# Exercise: density and formation energy for crystals that contain carbon

The density and formation energy of 13 crystals that contain carbon were calculated with LDA. The program was the unnamed code. The results are in the table.

| crystal | structure | density (g/cm³) | formation energy (eV/atom) |
|---|---|---|---|
| Ta2GeC | P3m1 | 11.414 | 0.22 |
| TiTaC2 | P4/mmm | 10.235 | -0.87 |
| Ti4Fe8Sn3C | Pm-3m | 8.709 | -0.16 |
| MoC | P3m1 | 7.833 | 0.20 |
| V6BC3 | Amm2 | 6.601 | -0.57 |
| SiSn3C4 | P-43m | 6.402 | 0.58 |
| GeSn2C | P3m1 | 6.324 | 0.68 |
| Zr5Si2C3 | R-3m | 6.090 | -0.88 |
| Ti3TaC4 | P-43m | 6.052 | -0.14 |
| Ti3NbC4 | P-43m | 4.618 | -0.11 |
| Si7Ge7SnC | R3m | 4.348 | 0.15 |
| CuC6 | P6/mmm | 3.851 | 0.44 |
| SiCO4 | P-6m2 | 2.201 | -1.96 |

GeSn2C has the highest formation energy in the table, 0.68 eV/atom. The lowest formation energy belongs to SiCO4, with -1.96 eV/atom. There is no clear connection between the density and the formation energy in these data. The mean formation energy is 0.31 eV/atom for the 4 crystals that contain tin. For the others it is -0.41 eV/atom.